Results for crystals that contain caesium: effective electron mass, Young's modulus and transverse speed of sound

For 10 crystals that contain caesium, the table gives the effective electron mass, Young's modulus and transverse speed of sound. These are calculated values, obtained with PBEsol in VASP.

| crystal | electron mass (mₑ) | Young's modulus (GPa) | transverse speed of sound (km/s) |
|---|---|---|---|
| Cs2TeBr6 (Fm-3m) | 0.390 | 16 | 1.20 |
| CsH (rock salt) | 0.434 | 18 | 1.44 |
| Cs2HgS (Heusler) | 0.293 | 22 | 1.21 |
| CsPbBr3 (cubic perovskite) | 0.191 | 23 | 1.35 |
| CsRbCd2Br6 (Fm-3m) | 0.145 | 34 | 1.67 |
| Cs2TiAg2Se4 (P4_2/mcm) | 0.891 | 35 | 1.61 |
| Cs2Mg2SbP (P4mm) | 0.345 | 37 | 1.95 |
| CsKCd2Cl6 (Fm-3m) | 0.238 | 40 | 2.05 |
| CsKNaAlH6 (F-43m) | 0.384 | 50 | 2.78 |
| CsAlO2 (Fd-3m) | 0.336 | 122 | 3.15 |

In this table there is no clear relation between the Young's modulus and the effective electron mass.